The values in the table are the Young's modulus and volume per atom of 8 crystals of three elements, each calculated with PET-OMAD-S in UPET.

```
crystal    structure  Young's modulus (GPa)  volume per atom (Å³)
Ca3TlN         Pm-3m                   75.5                23.179
Al3As2N       Cmc2_1                  123.7                17.580
Mg5Zn5Ag2         Pm                   65.0                17.483
TaWGe2          R-3m                   94.7                17.009
HfTiSi4         P2/c                  227.9                14.849
WSn3O8          Immm                  191.4                12.304
ScTaC2         Fd-3m                  401.3                11.445
V2WN3          P-62c                  554.0                 8.961
```

Where the volume per atom was larger, the Young's modulus was usually lower. The tendency did not hold for Ca3TlN and Mg5Zn5Ag2. Although Ca3TlN had the larger volume per atom, 23.179 Å³ against 17.483 Å³, its Young's modulus was higher (75.5 GPa against 65.0 GPa). The volume per atom ranged from 8.961 Å³ for V2WN3 to 23.179 Å³ for Ca3TlN. For the 3 crystals that contain tungsten, the average volume per atom was 12.758 Å³. The remaining crystals averaged 16.907 Å³.